# Densities of states near the Fermi level across crystals that contain vanadium

For 16 crystals that contain vanadium, we calculated the densities of states near the Fermi level with PBE, using Quantum ESPRESSO, and collect the results here. Mean atomic mass is set by the formula alone and is not a calculated quantity.

\begin{tabular}{lrr}
\hline
crystal & mean atomic mass (u) & DOS within 0.2 eV of the Fermi level (states/eV per atom) \\
\hline
VPt2 (Immm) & 147.03 & 0.71 \\
Hf2VWSi4 (Pmmm) & 88.01 & 0.71 \\
TaVN (P4/nmm) & 81.97 & 0.48 \\
Zr3VRu3Si2 (P-62m) & 76.00 & 0.67 \\
Zr2VPd3Si3 (Amm2) & 70.77 & 0.46 \\
VWCN (Pmm2) & 65.20 & 0.13 \\
V2InC (P6\_3/mmc) & 57.18 & 0.67 \\
HfV2MoN4 (P2/m) & 54.04 & 0.42 \\
ZrVN (Pmn2\_1) & 52.06 & 0.62 \\
Ti3VSi2Ge2 (Pmmm) & 49.50 & 0.68 \\
V3Si (Fm-3m) & 45.23 & 1.27 \\
VCoRuSi6 (I4mm) & 42.16 & 0.41 \\
VFeN2 (R-3m) & 33.70 & 0.85 \\
VN (wurtzite) & 32.47 & 0.51 \\
ScV4N5 (P4/mmm) & 31.88 & 0.60 \\
Ti3VC2N2 (R-3m) & 30.82 & 0.41 \\
\hline
\end{tabular}

Within this set, mean atomic mass and density of states near the Fermi level appear unrelated. Taken as a group, the 3 crystals that contain carbon have a mean density of states near the Fermi level of 0.40 states/eV per atom, while the others have one of 0.65 states/eV per atom.